### Longitudinal speed of sound, elastic constant C44, elastic constant C11 and lattice parameter c of crystals with the rutile structure

For 9 crystals with the rutile structure, the table gives the longitudinal speed of sound, elastic constant C44, elastic constant C11 and lattice parameter c. The calculations used PBEsol as implemented in VASP.

| crystal | longitudinal speed of sound (km/s) | C44 (GPa) | C11 (GPa) | c (Å) |
|---|---|---|---|---|
| ZnF2 | 5.70 | 34.42 | 126.0 | 3.14 |
| MgH2 | 8.11 | 36.65 | 69.0 | 3.00 |
| MgF2 | 7.34 | 53.41 | 136.2 | 3.06 |
| BeH2 | 12.70 | 68.63 | 132.2 | 2.30 |
| NbO2 | 8.04 | 92.31 | 337.9 | 2.89 |
| TiO2 | 9.39 | 119.11 | 275.2 | 2.94 |
| GeO2 | 8.15 | 142.21 | 296.0 | 2.89 |
| Ti2N | 8.75 | 148.07 | 321.2 | 3.00 |
| SiO2 | 11.67 | 241.55 | 424.5 | 2.68 |

ZnF2 has the largest lattice parameter c, at 3.14 Å, and BeH2 the smallest, at 2.30 Å. There is a tendency for the longitudinal speed of sound to decrease as the lattice parameter c increases. Ti2N and NbO2 go against this tendency. The lattice parameter c of Ti2N is larger (3.00 Å against 2.89 Å), yet its longitudinal speed of sound is higher (8.75 km/s against 8.04 km/s).